Density of states near the Fermi level and maximum atomic spin moment of crystals of space group R-3

Below are density of states near the Fermi level and maximum atomic spin moment of 7 crystals of space group R-3. All values were calculated with PBEsol using Quantum ESPRESSO.

| crystal | DOS within 0.2 eV of the Fermi level (states/eV per atom) | max. spin moment of an atom (μB) |
|---|---|---|
| TiFeO3 | 0.386 | 3.4 |
| BaSc2FeO6 | 0.551 | 1.6 |
| MgFeO3 | 0.558 | 1.6 |
| MnCoO3 | 0.560 | 2.3 |
| La2VCrO6 | 0.622 | 2.3 |
| CuGeO3 | 0.808 | 0.6 |
| ZrCuO3 | 0.886 | 0.5 |

The density of states near the Fermi level ranges from 0.386 states/eV per atom for TiFeO3 to 0.886 states/eV per atom for ZrCuO3. Where the density of states near the Fermi level is higher, the maximum atomic spin moment is usually smaller. The trend breaks for MnCoO3 and BaSc2FeO6. Although the density of states near the Fermi level of MnCoO3 is higher, at 0.560 states/eV per atom against 0.551 states/eV per atom, its maximum atomic spin moment of 2.3 μB is larger than the 1.6 μB of BaSc2FeO6. For the remaining entries the mean density of states near the Fermi level is 0.719 states/eV per atom, against 0.498 states/eV per atom for the 3 that contain iron.